**Mean nearest-neighbour distance and surface energy of films with (100) faces that contain oxygen**

The mean nearest-neighbour distance and surface energy shown here were calculated for 7 films with (100) faces that contain oxygen with the chgnet package at the CHGNet 0.3.0 level.

| crystal | crystal structure | film | mean nearest-neighbour distance (Å) | surface energy (J/m²) |
|---|---|---|---|---|
| BiVO4(100) | P4/nbm | 8.4 Å | 1.860 | 0.179 |
| TiO(100) | C2/m | 5.3 Å | 1.880 | 0.785 |
| GeSnO4(100) | I-4m2 | 3.9 Å | 1.889 | 0.447 |
| TiNbO4(100) | I-4m2 | 5.9 Å | 1.908 | 0.463 |
| ZrO2(100) | P4_2/nmc | 7.2 Å | 2.045 | 0.711 |
| SnO2(100) | rutile | 7.2 Å | 2.053 | 0.935 |
| CeRuPO(100) | P4/nmm | 7.9 Å | 2.291 | 0.830 |

The highest surface energy belongs to SnO2(100) with 0.935 J/m², the lowest surface energy to BiVO4(100) with 0.179 J/m². In general, the surface energy increases with the mean nearest-neighbour distance, though not in every case. The trend does not always hold. TiNbO4(100) has a larger mean nearest-neighbour distance than TiO(100) (1.908 Å against 1.880 Å), yet its surface energy is lower: 0.463 J/m² compared with 0.785 J/m². For TiO(100) the mean nearest-neighbour distance is 1.880 Å, for GeSnO4(100) it is 1.889 Å, almost the same. The surface energy, by contrast, is 0.785 J/m² for TiO(100) and 0.447 J/m² for GeSnO4(100).